### Results for point defects in crystals that contain silicon: change in volume per atom and distance to the site's neighbours

We calculated change in volume per atom and distance to the site's neighbours for 19 point defects in crystals that contain silicon with PET-OMat-S. UPET 0.3.1 was used for all runs. The results are listed below.

```
crystal,crystal structure,defect,change in volume (%),mean distance to neighbours (Å)
HfTiSi4,Amm2,"Zr-doped, cell of 54 atoms",0.14,2.80
Si2GeO6,C2,25% Al,-0.48,1.75
Ta3Mo3Si2C4,P-3m1,16.7% V,-0.81,2.08
Si3Pb,R3m,16.7% As,3.33,2.68
Ti3V2Si3,P6_3/mcm,"W-doped, cell of 32 atoms",0.68,2.59
TiWSi2Ge2,F222,16.7% V,-0.54,2.85
Pd2Si,P-62m,"Cu-doped, cell of 27 atoms",-0.78,2.46
CdSiP2,I-42d,"Au-doped, cell of 40 atoms",-0.75,2.47
Li2BeSiO4,C222_1,12.5% F,6.43,1.71
ZrTiSi2Ge2,C2,"Cu-doped, cell of 36 atoms",0.06,2.96
Si3Ge2SnC2,R3m,25% P,7.29,2.30
Co2NiSi6,P-3m1,"Zn-doped, cell of 36 atoms",0.99,2.43
In2Si2O7,C2/m,7.14% N,0.63,1.68
SiGe2C,Pmm2,25% P,6.88,2.46
SiGe5,C222_1,"Mn-doped, cell of 24 atoms",0.44,2.43
TaW3Si8,I4/mmm,"Ga-doped, cell of 24 atoms",0.79,2.67
RhSi,P2_13,"Sb-doped, cell of 32 atoms",2.51,2.64
Si3SnO8,Immm,"Ge-doped, cell of 48 atoms",1.20,1.91
Si4PbC5,P3m1,"N-doped, cell of 30 atoms",-0.19,1.97
```

No clear link between the change in volume per atom and the distance to the site's neighbours is seen here. Of the crystals listed, 4 contain carbon. Their mean change in volume per atom is 3.29 %, against 0.98 % for the others. The largest change in volume per atom is found for Si3Ge2SnC2 with 25% P, with 7.29 %. The smallest is found for Ta3Mo3Si2C4 with 16.7% V, with −0.81 %.